Values of net spin moment per atom and mean nearest-neighbour distance for films with (110) faces

This table covers 11 films with (110) faces. For each crystal it gives net spin moment per atom and mean nearest-neighbour distance, as calculated with PBE in Quantum ESPRESSO 7.5.

```
crystal,crystal structure,film,net moment per atom (μB),mean nearest-neighbour distance (Å)
HfCoSi(110),half-Heusler,8.2 Å,0.00,2.378
Ta2CoMo(110),Heusler,4.5 Å,0.00,2.520
Rb2KCrF6(110),Fm-3m,9.5 Å,0.30,2.189
NiMoSi(110),half-Heusler,9.9 Å,0.31,2.378
MnAl2Cu(110),P4/mmm,8.0 Å,0.69,2.567
ZrMnInAu(110),P4mm,9.8 Å,0.71,2.765
Co2Pd(110),I4/mmm,7.5 Å,1.35,2.424
MnNiAs(110),half-Heusler,4.0 Å,1.39,2.363
Mn2RuSi(110),F-43m,4.1 Å,2.07,2.494
FeCo(110),CsCl type,8.0 Å,2.28,2.417
Fe(110),bcc,6.0 Å,2.61,2.454
```

In this table the net spin moment per atom and the mean nearest-neighbour distance show no clear relation.